# Results for crystals of two elements: maximum zone-centre phonon frequency without LO shift, density, density of states near the Fermi level and volume per atom

For 13 crystals of two elements, maximum zone-centre phonon frequency without LO shift, density, density of states near the Fermi level and volume per atom were calculated with r2SCAN using the unnamed plane-wave code. The results are given below.

```
crystal              max. phonon at Γ, no LO shift (cm⁻¹)  density (g/cm³)  DOS within 0.2 eV of the Fermi level (states/eV per atom)  volume per atom (Å³)
LiAg (CsCl type)                                      326            6.152                                                        0.3                15.493
PtRu5 (R32)                                           242           14.086                                                        0.8                13.762
Ni3Si (Cu3Au type)                                    338            8.154                                                        0.5                10.395
Pd2Pt (I4/mmm)                                        195           15.040                                                        1.9                15.012
TiAl (CsCl type)                                      330            3.894                                                        1.0                15.958
Ga4Ni (I4/mmm)                                        244            6.732                                                        0.4                16.654
In2O (Pn-3m)                                          324            6.429                                                        0.4                21.147
LaNi2 (cubic Laves)                                   214            8.711                                                        0.6                16.285
LuC2 (I4/mmm)                                        1667            8.674                                                        0.2                12.698
CrPt3 (Cu3Au type)                                    210           17.889                                                        1.2                14.788
Th2Au (I4/mcm)                                        117           13.080                                                        1.1                27.973
VSi2 (Cmcm)                                           464            4.598                                                        0.5                12.894
SrSi2 (I4_1/amd)                                      425            3.494                                                        0.3                22.780
```

Density and maximum zone-centre phonon frequency without LO shift tend to move in opposite directions here. Crystals with a higher density mostly show a lower maximum zone-centre phonon frequency without LO shift. LuC2 and LiAg do not follow this tendency. LuC2 has the higher density (8.674 g/cm³ against 6.152 g/cm³), but its maximum zone-centre phonon frequency without LO shift is higher (1667 cm⁻¹ against 326 cm⁻¹). A second exception is Ni3Si against In2O: the density of Ni3Si is higher (8.154 g/cm³ against 6.429 g/cm³), yet its maximum zone-centre phonon frequency without LO shift is higher (338 cm⁻¹ against 324 cm⁻¹).